Using GPAW and PBEsol, the maximum gap near the Fermi level and defect formation energy were calculated for 8 point defects in crystals that contain arsenic, as listed in the table below.

```
crystal      crystal structure                                             defect  max. gap near the Fermi level (eV)  defect formation energy (eV)
Al4SbAs2P                 Pmm2                 Sb-on-P antisite, cell of 32 atoms                               0.561                         1.104
Al3SbAsP                  P3m1                 As-on-P antisite, cell of 24 atoms                               0.366                         0.162
Al5InAs6                    Cm                  Li interstitial, cell of 25 atoms                               1.273                         0.263
Sb3AsSe3                   R3m                       As vacancy, cell of 27 atoms                               0.318                         1.325
Al3InAs3P                   Pm                Al-on-In antisite, cell of 32 atoms                               1.432                        -0.634
Al3In3As2P4                 Cm  Al-on-In antisite (next to 4 P), cell of 36 atoms                               1.378                        -0.694
AlIn4AsP4                  R3m   P-on-In antisite (site 4 of 4), cell of 30 atoms                               0.281                         1.888
Ga5SbAs4                    Cm  Sb-on-As antisite (site 2 of 4), cell of 30 atoms                               0.207                         0.450
```

Of all the crystals listed, the Al-on-In antisite in Al3InAs3P comes out with the largest maximum gap near the Fermi level (1.432 eV), while the Sb-on-As antisite in Ga5SbAs4 has the smallest (0.207 eV). Crystals with a higher defect formation energy mostly have a smaller maximum gap near the Fermi level. It does not hold for the As vacancy in Sb3AsSe3 and the Sb-on-As antisite in Ga5SbAs4. Here the crystal with the higher defect formation energy, the As vacancy in Sb3AsSe3 (1.325 eV against 0.450 eV), is also the one whose maximum gap near the Fermi level is larger (0.318 eV against 0.207 eV). On average, the maximum gap near the Fermi level comes to 1.091 eV for the 4 crystals that contain indium and to 0.363 eV for the remaining ones. Defect energies are given for neutral defects, with atoms exchanged with the pure elements.